## Computed values of maximum atomic spin moment and maximum gap near the Fermi level for point defects in crystals that contain silicon

The table below lists the maximum atomic spin moment and maximum gap near the Fermi level of 9 point defects in crystals that contain silicon, as calculated with r2SCAN in Quantum ESPRESSO. The underlying structures are those obtained from an earlier relaxation with PBEsol.

| crystal | crystal structure | defect | max. spin moment of an atom (μB) | max. gap near the Fermi level (eV) |
|---|---|---|---|---|
| Mg4TiSiO8 | P3m1 | 12.5% F | 0.65 | 4.5 |
| MgSiO3 | C2/c | 8.33% N | 0.54 | 2.3 |
| Ti3SiO8 | P-4m2 | N-doped, cell of 24 atoms | 0.60 | 2.0 |
| TiSi2O6 | C222 | 16.7% N | 0.55 | 2.0 |
| RuSi | P2_13 | Si-on-Ru antisite, cell of 32 atoms | 0.00 | 0.2 |
| Mg2SiO4 | P-3m1 | 12.5% N | 0.54 | 2.5 |
| Si3N4 | P31c | N interstitial, cell of 29 atoms | 0.28 | 2.4 |
| SiO2 | P3_221 | 16.7% B | 0.23 | 6.0 |
| TiSiN2O | Cc | 25% Cl | 0.40 | 2.3 |

In these data the maximum gap near the Fermi level shows no consistent dependence on the maximum atomic spin moment. Among the crystals in the table, SiO2 with 16.7% B has the largest maximum gap near the Fermi level, at 6.0 eV, while the Si-on-Ru antisite in RuSi has the smallest, at 0.2 eV.